Calculated minimum direct gap and effective electron mass of crystals of three elements

For 15 crystals of three elements, the table gives minimum direct gap and effective electron mass as calculated with rev-vdW-DF2 in CP2K. All structures come from an earlier relaxation with PBE+D3(BJ), a different method. The mean atomic mass needs no calculation of the crystal, since the formula fixes it.

```
crystal          minimum direct gap (eV)  electron mass (mₑ)  mean atomic mass (u)
In3Se2S (Cm)                        0.33               0.072                 89.08
AlB7As8 (P-6m2)                     0.56               0.378                 43.88
AlB7P8 (P-6m2)                      0.69               0.381                 21.90
GaInS2 (R3m)                        0.73               0.141                 62.17
Sn3Se5S (P3m1)                      0.78               0.267                 87.01
Zn2PI (R3m)                         0.80               0.149                 72.16
HfPtS4 (P2/m)                       0.92               0.430                 83.64
PtSnS4 (P2/m)                       1.02               0.520                 73.67
Ga3InS4 (P3m1)                      1.04               0.161                 56.53
B6PN5 (Amm2)                        1.15               0.429                 13.82
In2PCl (R3m)                        1.17               0.195                 74.02
ZrSeS (P3m1)                        1.19               0.492                 67.42
Pd3P2S8 (P-3m1)                     1.50               1.040                 49.05
WSeS (P6_3mc)                       1.73               0.464                 98.29
AsPO4 (Pnma)                        4.82               1.195                 28.32
```

AsPO4 shows the largest effective electron mass here (1.195 mₑ), In3Se2S the smallest (0.072 mₑ). The minimum direct gap and the effective electron mass tend to rise together: a crystal whose minimum direct gap is larger usually has a larger effective electron mass. Compare Zn2PI with AlB7As8: Zn2PI has the larger minimum direct gap, 0.80 eV against 0.56 eV, and still its effective electron mass (0.149 mₑ) is smaller than that of AlB7As8 (0.378 mₑ). Ga3InS4 and AlB7P8 also go against the tendency. The minimum direct gap of Ga3InS4 is larger, 1.04 eV compared with 0.69 eV, but the effective electron mass of Ga3InS4 is smaller, 0.161 mₑ compared with 0.381 mₑ. For the 4 crystals that contain indium, the mean effective electron mass comes to 0.142 mₑ. The other crystals give a mean of 0.522 mₑ.